Values of band gap and energy above the bulk are given for 10 sheets that contain sulfur. They were obtained from PBE+D3(BJ) calculations run in Quantum ESPRESSO.

| crystal | form | band gap (eV) | energy above the bulk (J/m²) |
|---|---|---|---|
| In6Te3Se2S | single layer | 1.070 | 0.320 |
| SiSeS | single layer | 0.636 | 0.374 |
| Bi2Sb2TeSe3S2 | 2 layers | 0.397 | 0.413 |
| Sb4Te4SeS | 2 layers | 0.440 | 0.457 |
| P2S3 | single layer | 2.204 | 0.297 |
| Sn4SeS7 | 2 layers | 1.279 | 0.341 |
| SiSnSe2S2 | single layer | 0.153 | 0.351 |
| GeS2 | 3 layers | 1.177 | 0.327 |
| Sn4Se5S3 | single layer | 0.873 | 0.360 |
| Sb4Te3Se2S | 2 layers | 0.376 | 0.469 |

The table shows a broad inverse relation between band gap and energy above the bulk: a larger band gap usually accompanies a lower energy above the bulk. Counter to this, Sb4Te4SeS combines a larger band gap than SiSnSe2S2 (0.440 eV against 0.153 eV) with a higher energy above the bulk (0.457 J/m² against 0.351 J/m²). Crystals that contain antimony (3 in the table) average 0.446 J/m² in energy above the bulk, against 0.339 J/m² for the others. Extremes of energy above the bulk: maximum 0.469 J/m² (Sb4Te3Se2S), minimum 0.297 J/m² (P2S3).